Calculated values of mean nearest-neighbour distance and formation energy for crystals of space group C2/m

The mean nearest-neighbour distance and formation energy of 10 crystals of space group C2/m were computed at the PET-OMat-S level with UPET. The table below gives the results.

| crystal | mean nearest-neighbour distance (Å) | formation energy (eV/atom) |
|---|---|---|
| Al6Si | 2.78 | 0.06 |
| In2NiAu | 2.69 | −0.15 |
| ZrNb2Ga9 | 2.71 | −0.34 |
| Cd4Te2SeS | 2.87 | −0.36 |
| BaCu2As2 | 2.64 | −0.51 |
| BaNi2GeAs | 2.56 | −0.56 |
| Sc3InN4 | 2.25 | −1.38 |
| Sc3AlN4 | 2.18 | −1.72 |
| Sr2CN2Cl2 | 2.15 | −1.72 |
| Zr3Hf2N5 | 2.25 | −1.82 |

Across the table, the mean nearest-neighbour distance ranged from 2.15 Å for Sr2CN2Cl2 to 2.87 Å for Cd4Te2SeS. Crystals with a larger mean nearest-neighbour distance mostly had a higher formation energy as well. An exception appeared between Cd4Te2SeS and In2NiAu. The mean nearest-neighbour distance was 2.87 Å for Cd4Te2SeS and 2.69 Å for In2NiAu, but the formation energy was −0.36 eV/atom and −0.15 eV/atom, so the formation energy of Cd4Te2SeS was lower.